**Films that contain tellurium, with calculated maximum atomic spin moment, work function, density of states near the Fermi level and surface energy**

For 10 films that contain tellurium, the maximum atomic spin moment, work function, density of states near the Fermi level and surface energy were calculated with PBE, using Quantum ESPRESSO 7.5. The results are given in the following table.

```
crystal,crystal structure,film,max. spin moment of an atom (μB),work function (eV),DOS within 0.2 eV of the Fermi level (states/eV per atom),surface energy (J/m²)
MnCdTe2(11-20),P-3m1,6.4 Å,4.306,4.880,0.33,0.3
MnCrTe2(11-20),R3m,4.4 Å,4.202,4.553,0.60,0.3
MnTe(10-10),NiAs type,3.7 Å,3.970,4.548,0.72,0.4
MnFeTe2(10-10),P-3m1,3.6 Å,3.848,4.505,0.96,0.5
CrTe(001),rock salt,17.2 Å,3.801,4.104,0.45,0.3
CrGeTe2(100),Pnnm,10.2 Å,3.677,4.503,0.30,0.3
MnTe2(001),Pa-3,9.6 Å,3.624,4.672,0.67,0.3
CrFeTe2(010),Imm2,11.4 Å,3.533,4.519,0.70,0.6
CrNiTe2(010),Imm2,17.1 Å,3.493,4.574,0.69,0.6
Cr3Te4(001),C2/m,12.3 Å,3.365,4.754,0.46,0.8
```

In general, the maximum atomic spin moment is smaller where the surface energy is higher. Against the tendency, MnTe(10-10) shows a higher surface energy than CrGeTe2(100) (0.4 J/m² against 0.3 J/m²) together with a larger maximum atomic spin moment (3.970 μB against 3.677 μB). A mean maximum atomic spin moment of 3.990 μB is found for the 5 crystals that contain manganese, and one of 3.574 μB for the others. Of all entries, MnCdTe2(11-20) has the largest maximum atomic spin moment (4.306 μB) and Cr3Te4(001) the smallest (3.365 μB).